Results for films with (110) faces: surface energy and work function

For 11 films with (110) faces, the table gives the surface energy and work function as we calculate them with r2SCAN, using GPAW 26.7.0.

\begin{tabular}{lrrrr}
\hline
crystal & crystal structure & film & surface energy (J/m²) & work function (eV) \\
\hline
TiNbRu2(110) & Heusler & 4.4 Å & 2.21 & 4.3 \\
Ta2NbIr(110) & Heusler & 6.8 Å & 2.76 & 4.6 \\
Si3C(110) & Imm2 & 9.7 Å & 1.58 & 4.7 \\
TiRu2Sn(110) & Heusler & 8.8 Å & 2.19 & 4.3 \\
In4Au(110) & Ccce & 11.3 Å & 0.54 & 4.2 \\
Mo6C5(110) & C2/m & 8.8 Å & 1.82 & 4.0 \\
ScS(110) & rock salt & 7.3 Å & 1.12 & 3.0 \\
TiRu(110) & CsCl type & 12.9 Å & 2.78 & 4.5 \\
SrPd2BiP(110) & I4mm & 4.4 Å & 0.61 & 3.7 \\
CaHg(110) & CsCl type & 15.8 Å & 0.64 & 3.2 \\
TiAlNi2(110) & Heusler & 6.2 Å & 1.94 & 4.3 \\
\hline
\end{tabular}

ScS(110) gives the smallest work function we find in this table, 3.0 eV, while Si3C(110) gives the largest work function, 4.7 eV. The surface energy tends to rise with the work function: where the work function is larger, the surface energy is mostly higher too. Si3C(110) and TiNbRu2(110) go against this tendency: Si3C(110) has the larger work function (4.7 eV against 4.3 eV), yet its surface energy is lower, 1.58 J/m² against 2.21 J/m². The tendency fails for In4Au(110) and ScS(110) too. Here In4Au(110) reaches the larger work function (4.2 eV against 3.0 eV), and yet the surface energy of In4Au(110) is lower than that of ScS(110), at 0.54 J/m² compared with 1.12 J/m².